The table below lists the band gap and maximum atomic spin moment of 7 crystals that contain gadolinium, all calculated with HSEsol in the unnamed plane-wave code. The structures used here were relaxed beforehand with PBE. Whether every crystal here can be made is beyond what these calculations show. Some exist only as computed structures.

| crystal | structure | band gap (eV) | max. spin moment of an atom (μB) |
|---|---|---|---|
| LaGd3O6 | P3m1 | 5.282 | 6.869 |
| CeGd3O4 | Amm2 | 0.000 | 7.053 |
| GdTaP2Cl2 | R-3m | 0.000 | 7.017 |
| GdGa3O6 | C2/m | 4.002 | 6.865 |
| LaGdV2O6 | P4/mmm | 0.000 | 7.016 |
| Gd2AlGaO6 | R-3 | 6.268 | 6.873 |
| LaGd3S6 | P3m1 | 2.534 | 6.981 |

Crystals with a larger band gap tend to have a smaller maximum atomic spin moment, though not in every case. The trend does not hold for Gd2AlGaO6 and GdGa3O6. Gd2AlGaO6 has a larger band gap than GdGa3O6 (6.268 eV and 4.002 eV). Its maximum atomic spin moment of 6.873 μB is still larger than the 6.865 μB of GdGa3O6.